### Worked example: change in volume per atom, substitution energy and distance to the site's neighbours for point defects in crystals that contain antimony

This exercise uses calculated data for 16 point defects in crystals that contain antimony. The table gives change in volume per atom, substitution energy and distance to the site's neighbours, obtained with PBEsol in VASP.

```
crystal	crystal structure	defect	change in volume (%)	substitution energy (eV)	mean distance to neighbours (Å)
LaPd2Sb2	P4/nmm	Hf-doped, cell of 30 atoms	-0.4	3.3	3.567
Al2Ga3SbAs4	R3m	C-doped, cell of 30 atoms	-4.6	2.3	2.031
Rb3Sb	P6_3/mmc	Sn-doped, cell of 24 atoms	1.9	1.5	3.964
Al2SbAs	C222	Sn-doped, cell of 24 atoms	1.9	1.2	2.763
In2SbP	P-4m2	Si-doped, cell of 32 atoms	-1.6	0.9	2.560
Ga2SbAs	R3m	Hg-doped, cell of 28 atoms	0.9	0.7	2.662
In4Sb3As	P3m1	Sn-doped, cell of 32 atoms	0.7	0.6	2.802
Al3Sb2As	P3m1	Ge-doped, cell of 36 atoms	-1.4	0.6	2.450
Al2SbP	R3m	Ge-doped, cell of 28 atoms	-2.0	0.4	2.427
AlIn2Sb3	P3m1	Cd-doped, cell of 36 atoms	-0.4	0.4	2.755
Ba2ZnSb2	Ibam	Hg-doped, cell of 30 atoms	1.1	0.2	2.883
Ga2SbP	P3m1	Te-doped, cell of 36 atoms	0.4	0.1	2.681
Cu4SbAs	P4mm	Ge-doped, cell of 24 atoms	-0.2	0.1	2.629
Ag3Sb	Pmm2	Cd-doped, cell of 32 atoms	0.8	0.0	3.027
Sb4Te3S3	P1	Pb-doped, cell of 30 atoms	1.2	-0.3	3.055
NbCoSb	half-Heusler	Ga-doped, cell of 24 atoms	-1.5	-1.2	2.510
```

Some crystals here contain aluminium, namely 5 of them. Their change in volume per atom averages −1.3 %. The rest average 0.3 %. The distance to the site's neighbours and the change in volume per atom go roughly hand in hand here. A larger distance to the site's neighbours generally comes with a larger change in volume per atom. An example against the trend is Hf-doped LaPd2Sb2 compared with Hg-doped Ga2SbAs. With 3.567 Å against 2.662 Å, Hf-doped LaPd2Sb2 has the larger distance to the site's neighbours. Its change in volume per atom, however, is smaller: −0.4 % against 0.9 %. We find the same kind of exception for Cd-doped Ag3Sb and Sn-doped Al2SbAs. Here Cd-doped Ag3Sb has the larger distance to the site's neighbours, 3.027 Å compared with 2.763 Å. Its change in volume per atom should then follow the tendency. Instead, the change in volume per atom of Cd-doped Ag3Sb is smaller, at 0.8 % compared with 1.9 % for Sn-doped Al2SbAs.

All defects here carry no charge. The energies refer to exchange of atoms with the pure elements.